**Comparing crystals that contain fluorine by elastic constant C13 and density**

For 11 crystals that contain fluorine we calculated the elastic constant C13 and density with SevenNet-0 in SevenNet, and the results are in the table below.

```
crystal               C13 (GPa)  density (g/cm³)
Hg2SnF6 (P-62m)              37             6.88
ThK2F6 (P-62m)               21             4.73
ScAgF4 (R-3m)                52             4.62
Sr2Ti2P2OF2 (I4/mmm)         51             4.33
AlCuF4 (R-3m)                89             4.29
RbIF2 (R-3m)                 17             4.06
CsNaF2 (R-3m)                16             3.99
SrCaF4 (P4/mmm)              42             3.66
KYF4 (R-3m)                  27             3.43
NaScF4 (R-3m)                34             3.14
Ca4OF6 (P4_2/nmc)            49             2.93
```

In this table the elastic constant C13 and the density do not seem to be related in any clear way. In terms of elastic constant C13, CsNaF2 sits at the low end with 16 GPa and AlCuF4 at the high end with 89 GPa.